Crystals that contain gold compared by formation energy and volume per atom

For 8 crystals that contain gold, the formation energy and volume per atom were calculated with PBEsol in VASP, and the results are collected below. The mean atomic mass in the table is not a result of the calculations but follows directly from the formula.

\begin{tabular}{lrrrr}
\hline
crystal & structure & formation energy (eV/atom) & mean atomic mass (u) & volume per atom (Å³) \\
\hline
AuHgTeI & Pmma & -0.1544 & 163.0 & 32.149 \\
Rb2KAuO & P4/mmm & -0.6527 & 84.6 & 31.293 \\
CeAuSn & P6\_3mc & -0.7112 & 151.9 & 23.944 \\
YZnAu & I4mm & -0.5472 & 117.1 & 19.761 \\
La3AgAu2O6 & C2/m & -2.2389 & 84.5 & 18.904 \\
InAu3 & Cmmm & 0.0461 & 176.4 & 18.458 \\
AgAu2Pd2Pt & Amm2 & -0.0268 & 151.6 & 15.734 \\
YTi2AuO6 & Pmn2\_1 & -2.6715 & 47.8 & 11.714 \\
\hline
\end{tabular}

Crystals with a higher formation energy tend to have a higher mean atomic mass as well. Not every pair fits, however. Compared with CeAuSn, YZnAu has the higher formation energy, -0.5472 eV/atom against -0.7112 eV/atom, and still its mean atomic mass of 117.1 u is lower than the 151.9 u of CeAuSn.